**Calculated band gaps for crystals that contain arsenic**

Using VASP 6.6.1 with HSEsol, the band gaps of 9 crystals that contain arsenic were calculated, and they are listed in the following table. The calculations used crystal structures that had been relaxed beforehand with r2SCAN. The mean atomic mass in the table is not a calculated result but follows directly from the formula.

```
crystal             mean atomic mass (u)  band gap (eV)
Al5As3P2 (Imm2)                       42            2.0
B6AsP5 (Cm)                           25            1.8
AlGaIn2AsP3 (Amm2)                    62            1.5
AlHgAsSe (R3m)                        95            1.0
AlGa2In3As6 (Cm)                      80            0.8
InAs (zinc blende)                    95            0.3
TaNb3As2P2 (Cm)                       84            0.0
In3SbAs2 (Cm)                        103            0.0
Ga2In4As3N3 (P3m1)                    72            0.0
```

For the 4 crystals that contain phosphorus, the mean band gap comes to 1.3 eV. The remaining crystals have a mean of 0.4 eV. As a tendency, the band gap decreases as the mean atomic mass increases, so crystals with a higher mean atomic mass mostly show a smaller band gap. Compared with Ga2In4As3N3, AlHgAsSe has a higher mean atomic mass (95 u against 72 u) but a larger band gap (1.0 eV against 0.0 eV), which runs against the trend.